Change in volume per atom and distance to the site's neighbours of hafnium-doped crystals that contain tellurium, a worked exercise

The table below lists the change in volume per atom and distance to the site's neighbours of 6 hafnium-doped crystals that contain tellurium, all calculated with PBEsol in the unnamed code.

\begin{tabular}{lrrrr}
\hline
crystal & crystal structure & defect & change in volume (\%) & mean distance to neighbours (Å) \\
\hline
SrZrTeO6 & P312 & Hf-doped, cell of 54 atoms & -0.1 & 2.0860 \\
Zr5Te4 & I4/m & Hf-doped, cell of 27 atoms & -0.3 & 2.9618 \\
Bi2Sb4Te7Se2 & P1 & Hf-doped, cell of 30 atoms & -0.7 & 2.8328 \\
SbAs3Te3Se3 & P1 & Hf-doped, cell of 30 atoms & 0.8 & 2.7832 \\
ZnTe & zinc blende & Hf-doped, cell of 32 atoms & 2.1 & 2.7643 \\
ZrTe & WC type & Hf-doped, cell of 36 atoms & -0.2 & 2.8825 \\
\hline
\end{tabular}

As a general tendency, where the change in volume per atom is larger, the distance to the site's neighbours is smaller. Compare Hf-doped Zr5Te4 with Hf-doped Bi2Sb4Te7Se2: Hf-doped Zr5Te4 has the larger change in volume per atom, -0.3 % as against -0.7 %, and yet its distance to the site's neighbours (2.9618 Å) is larger than that of Hf-doped Bi2Sb4Te7Se2 (2.8328 Å). Looking down the distance to the site's neighbours column, the values run from 2.0860 Å for Hf-doped SrZrTeO6 up to 2.9618 Å for Hf-doped Zr5Te4.